The band gaps reported here for 10 crystals that contain silicon are calculated values. They were obtained with GPAW, using RPBE. The structures used here were obtained from a previous relaxation with PBE. Unlike the other columns, the mean atomic mass is not obtained from the calculations but from the formula of each crystal.

```
crystal	mean atomic mass (u)	band gap (eV)
TaSi3Ge2C2 (P3m1)	54.3	0.0
Cr3FeSi4 (R3)	40.5	0.0
Si2Pb (Cm)	87.8	0.0
Si8GeSn6C (Cm)	63.8	0.0
HfSiC2 (P6_3mc)	57.6	1.1
TiSiSn2O8 (Immm)	36.8	1.8
Si4GeSnN8 (Pm)	29.7	2.7
ZrSi3O8 (Fmm2)	25.3	4.8
ZrSi2O6 (C222)	27.0	5.1
SiCO4 (C222_1)	17.3	6.6
```

A mean band gap of 4.6 eV is obtained for the 4 crystals that contain oxygen, compared with 0.6 eV for the rest. Where the band gap is larger, the mean atomic mass is mostly lower. An exception to this trend is HfSiC2: its band gap is larger than that of Cr3FeSi4 (1.1 eV vs 0.0 eV), yet its mean atomic mass is higher (57.6 u vs 40.5 u).